## Computed degree of spin polarisation near the Fermi level, net spin moment per atom and volume per atom of some crystals with the Heusler structure that contain cobalt

Using GPAW, the degree of spin polarisation near the Fermi level, net spin moment per atom and volume per atom of 8 crystals with the Heusler structure that contain cobalt were calculated with LDA. The results are set out in the table below.

```
crystal  degree of spin polarisation (%)  net moment per atom (μB)  volume per atom (Å³)
TiCo2Sn                                6                       0.4                13.075
NbAlCo2                                3                       0.4                12.413
MnGa2Co                               81                       0.3                11.603
CrCo2Ge                               77                       1.0                11.044
CrGaCo2                               95                       0.8                10.979
MnGaCo2                               84                       1.0                10.915
GaFeCo2                               13                       1.2                10.912
MnCo2Si                               51                       1.2                10.508
```

There is a tendency for volume per atom and net spin moment per atom to run in opposite directions: a larger volume per atom generally comes with a smaller net spin moment per atom. The tendency has exceptions. One is TiCo2Sn, which has a larger volume per atom than MnGa2Co (13.075 Å³ against 11.603 Å³) but a net spin moment per atom of 0.4 μB, larger than the 0.3 μB of MnGa2Co.

Of all the crystals listed, TiCo2Sn has the largest volume per atom (13.075 Å³) and MnCo2Si the smallest (10.508 Å³). A similar volume per atom does not mean a similar net spin moment per atom. For CrGaCo2 the values are 10.979 Å³ and 0.8 μB, for GaFeCo2 they are 10.912 Å³ and 1.2 μB.